Quantum ESPRESSO calculations with PBE gave the formation energy and lattice parameter a of the 8 crystals of space group P422 tabulated below.

| crystal | formation energy (eV/atom) | a (Å) |
|---|---|---|
| HfTi2VO8 | −2.82 | 4.9889 |
| HfTi2MoO8 | −2.69 | 5.0371 |
| HfTi2GeO8 | −2.54 | 5.0001 |
| HfTi2RuO8 | −2.42 | 4.9586 |
| TaNbSe8 | −0.52 | 5.9922 |
| TaNbTe8 | −0.27 | 6.6300 |
| NbSbTe8 | −0.08 | 6.6853 |
| Mn2In8CuAu | 0.02 | 6.8206 |

The lattice parameter a is largest for Mn2In8CuAu and smallest for HfTi2RuO8, at 6.8206 Å and 4.9586 Å. As a rule, the lattice parameter a is larger where the formation energy is higher. Against this, HfTi2RuO8 has a higher formation energy than HfTi2MoO8 (−2.42 eV/atom against −2.69 eV/atom) but a smaller lattice parameter a (4.9586 Å against 5.0371 Å).